## Crystals that contain silicon, calculated mean nearest-neighbour distance and net spin moment per atom

This page collects calculated mean nearest-neighbour distance and net spin moment per atom for 7 crystals that contain silicon. The calculations used PBEsol in VASP 6.6.1. Note on the mass column: these values come from the formulas, not from the calculations.

```
crystal       structure  mean atomic mass (u)  mean nearest-neighbour distance (Å)  net moment per atom (μB)
EuSi3        Cu3Au type                    59                                2.896                     0.000
La2MnCoSiGe          Pm                    82                                2.561                     0.158
Ti2Co2SiGe        P-6m2                    52                                2.458                     0.400
Fe6SiSn2          P-62m                    67                                2.389                     1.381
Fe3NiSi           P2_13                    51                                2.358                     1.301
Fe5Si3         P6_3/mcm                    45                                2.289                     0.891
Co4Si3Ge             Pm                    49                                2.270                     0.068
```

Where the mean nearest-neighbour distance is larger, the mean atomic mass is usually higher too. Compare EuSi3 (mean nearest-neighbour distance 2.896 Å, mean atomic mass 59 u) with La2MnCoSiGe (mean nearest-neighbour distance 2.561 Å, mean atomic mass 82 u). Here the crystal with the larger mean nearest-neighbour distance has the lower mean atomic mass. The mean nearest-neighbour distance ranges from 2.270 Å for Co4Si3Ge to 2.896 Å for EuSi3.